### Data set on crystals of space group Pm: minimum direct gaps

In the table, 8 crystals of space group Pm are listed together with their minimum direct gaps, obtained from PBE calculations performed in SIESTA. The geometries were taken from an earlier relaxation with PBEsol. Unlike the other columns, the mean atomic mass is obtained directly from the composition.

| crystal | mean atomic mass (u) | minimum direct gap (eV) |
|---|---|---|
| Zr2SiN4 | 38.08 | 2.051 |
| Y3Sc2InN6 | 46.29 | 0.550 |
| Zr2SiGeO8 | 34.26 | 2.226 |
| Al6Sb5As | 70.47 | 0.803 |
| ZrSi2N4 | 29.06 | 2.225 |
| Si3Ge3N8 | 29.59 | 3.327 |
| SiGeSnN4 | 39.35 | 1.626 |
| Ge2SiN4 | 32.77 | 2.993 |

An inverse relation between mean atomic mass and minimum direct gap is observed: a higher mean atomic mass mostly goes with a smaller minimum direct gap. This does not hold for Ge2SiN4 compared with ZrSi2N4. With a higher mean atomic mass, 32.77 u versus 29.06 u, Ge2SiN4 nonetheless has a larger minimum direct gap, 2.993 eV versus 2.225 eV.

Averaged over the 4 crystals that contain germanium, the minimum direct gap is 2.543 eV. For the remaining crystals the mean is 1.407 eV. The smallest minimum direct gap was calculated for Y3Sc2InN6, 0.550 eV, whereas Si3Ge3N8 reaches the largest minimum direct gap in the set, 3.327 eV.